On the formation energy, lattice parameter a and density of crystals of space group P-43m

Calculations with r2SCAN+rVV10 in the unnamed plane-wave code yield the formation energy, lattice parameter a and density of 10 crystals of space group P-43m, which the table collects.

| crystal | formation energy (eV/atom) | a (Å) | density (g/cm³) |
|---|---|---|---|
| Cu4SeO | -0.1819 | 4.676 | 5.671 |
| Be4Te3O | -0.6710 | 5.198 | 5.142 |
| ZrTi3Ni4Ge4 | -0.7724 | 5.668 | 6.930 |
| Zr3TiNi4Ge4 | -0.8278 | 5.786 | 7.259 |
| LuSc3Au4Sn4 | -0.8734 | 6.474 | 9.625 |
| Lu3ScAu4Sn4 | -0.8887 | 6.540 | 10.879 |
| Y4Ni3PtSb4 | -1.0831 | 6.377 | 7.772 |
| Be4Se3O | -1.1825 | 4.822 | 4.280 |
| Y4NiPt3Sb4 | -1.2572 | 6.502 | 8.979 |
| Be4S3O | -1.5294 | 4.601 | 2.528 |

The table shows no clear relation between formation energy and lattice parameter a. For Be4S3O -1.5294 eV/atom, Be4Se3O -1.1825 eV/atom, Be4Te3O -0.6710 eV/atom, the formation energy increases each time the changing element is replaced by the one below it in the group.